## Crystals that contain copper compared by mean nearest-neighbour distance and density

Below are 14 crystals that contain copper. The mean nearest-neighbour distance and density shown for them are PBEsol results from VASP.

| crystal | structure | mean nearest-neighbour distance (Å) | density (g/cm³) |
|---|---|---|---|
| CuHg3 | I4/mmm | 2.997 | 14.370 |
| InNi2CuBi | P3m1 | 2.531 | 10.091 |
| Co3Cu3Sb2 | Amm2 | 2.529 | 9.731 |
| CuAu2Cl3 | P-3m1 | 2.583 | 8.666 |
| ZnCu | P4/mmm | 2.548 | 8.663 |
| TlCuO | Cmme | 2.048 | 8.308 |
| Mn3CuAs2 | P4mm | 2.409 | 7.883 |
| LiCu2Sb2 | I4/mmm | 2.716 | 6.124 |
| ZnCu2SnSe3S | P1 | 2.344 | 5.512 |
| GaCuTeS | Aem2 | 2.372 | 5.429 |
| Ca2Cu6P5 | I4/mmm | 2.416 | 5.377 |
| Ga2InCu3Se3S3 | P31m | 2.329 | 5.132 |
| MgCuP | P6_3/mmc | 2.447 | 4.306 |
| CsCuH2O2 | C2 | 1.433 | 3.622 |

CuHg3 has the largest mean nearest-neighbour distance here, 2.997 Å. CsCuH2O2 has the smallest, 1.433 Å. The density and the mean nearest-neighbour distance tend to move together. A higher density usually comes with a larger mean nearest-neighbour distance. There can be exceptions. Compare TlCuO with MgCuP. The density is 8.308 g/cm³ for TlCuO and 4.306 g/cm³ for MgCuP. The mean nearest-neighbour distance is 2.048 Å for TlCuO and 2.447 Å for MgCuP. So here the trend breaks, since the mean nearest-neighbour distance of TlCuO is smaller.